Table of band gap and effective electron mass for crystals of three elements

I calculated band gap and effective electron mass for 11 crystals of three elements with GLLB-SC, using GPAW 26.7.0. The results are collected in the table below. The crystal structures were relaxed beforehand with rev-vdW-DF2. Unlike the other values, the mean atomic mass follows from the formula alone.

```
crystal   structure  band gap (eV)  electron mass (mₑ)  mean atomic mass (u)
Pb2AsI         Amm2           0.71               0.179                   154
ZnCdBr4        P2/m           4.72               0.308                    83
Ge2NF          Aem2           1.25               0.343                    45
ZnPbO2         P4mm           3.19               0.384                    76
ZnPbSe2        P3m1           1.27               0.427                   108
ZnCd2F6        Immm           6.07               0.470                    45
MgPb3O4        I4mm           4.00               0.511                    89
SrGeCl4      P4/nmm           4.87               0.596                    50
Mo2Te3Se       Pmm2           1.03               0.616                   109
CaPbCl4      P4/nmm           5.64               0.705                    65
CdSn3O4        C2/m           1.11               0.776                    67
```

I find the largest effective electron mass for CdSn3O4 (0.776 mₑ) and the smallest for Pb2AsI (0.179 mₑ). No clear connection between the effective electron mass and the mean atomic mass shows up in these results.